### Films with (11-20) faces and their calculated ionisation energy and minimum direct gap

Below are the ionisation energy and minimum direct gap of 15 films with (11-20) faces. All values were calculated at the LDA level with SIESTA. The geometries used here come from an earlier relaxation with PBEsol.

```
crystal	crystal structure	film	ionisation energy (eV)	minimum direct gap (eV)
TaNbAg2O6(11-20)	R-3	5.5 Å	6.0	2.4
Si2Ge(11-20)	P-3m1	5.8 Å, H-capped	4.8	1.4
Zn4CdS5(11-20)	R3m	3.8 Å	6.4	3.0
Si2Ge3Sn(11-20)	P3m1	4.1 Å, H-capped	5.1	2.1
ZnSiN2(11-20)	R3m	9.2 Å	5.6	1.3
InF3(11-20)	R-3c	8.1 Å	9.7	2.8
In2AsP(11-20)	R3m	10.6 Å	5.1	0.9
MgGeO3(11-20)	R-3	5.0 Å	7.1	2.7
BaSrZnAs2(11-20)	P3m1	8.7 Å	3.6	0.9
Si2GeSn(11-20)	P3m1	6.1 Å, H-capped	5.2	2.4
InGaZnO4(11-20)	R3m	8.3 Å	6.4	1.6
Li4CuAuSb2(11-20)	R3m	11.3 Å	3.7	0.3
AlGaInAs3(11-20)	P3m1	8.2 Å	5.2	1.3
AlGaInSb3(11-20)	P3m1	8.9 Å	4.8	1.1
In5As3P2(11-20)	R3m	4.2 Å	5.4	1.8
```

- On the whole, the ionisation energy follows the minimum direct gap: where the minimum direct gap is larger, the ionisation energy is usually higher too.
- An exception is Si2Ge3Sn(11-20): its minimum direct gap (2.1 eV) is larger than that of ZnSiN2(11-20) (1.3 eV), yet its ionisation energy (5.1 eV) is lower than that of ZnSiN2(11-20) (5.6 eV).
- BaSrZnAs2(11-20) shows the lowest ionisation energy (3.6 eV), and InF3(11-20) the highest (9.7 eV).